11 crystals of space group P-6m2 that contain selenium. Columns: densities of states near the Fermi level. Values calculated with PBEsol, run in GPAW 26.7.0. Input structures: relaxed with PBE+D3(BJ). The mean atomic mass column comes from the formula, not from the calculations.

```
crystal     DOS within 0.2 eV of the Fermi level (states/eV per atom)  mean atomic mass (u)
TiWTe2Se2                                                       0.435                107.47
TaMoSe4                                                         0.438                 98.80
NbWSe4                                                          0.460                 98.77
ReWTe2Se2                                                       0.468                130.53
ReWSe2S2                                                        0.484                 98.69
TiMoTe2Se2                                                      0.516                 92.83
ReMoSe4                                                         0.551                 99.67
TaReSe2S2                                                       0.699                 98.20
NbReSe2S2                                                       0.703                 83.53
NbMoTe2Se2                                                      0.816                100.33
TaMoTe2Se2                                                      0.843                115.01
```

No clear relation between mean atomic mass and density of states near the Fermi level in this table. Crystals that contain tungsten: 4, mean density of states near the Fermi level 0.462 states/eV per atom. All others: mean 0.652 states/eV per atom. Pair ReWSe2S2/TaReSe2S2. Mean atomic mass: 98.69 u/98.20 u, nearly equal. Density of states near the Fermi level: 0.484 states/eV per atom/0.699 states/eV per atom, clearly apart.

Calculations like these say nothing about whether each crystal can actually be made. Some of them exist only on paper.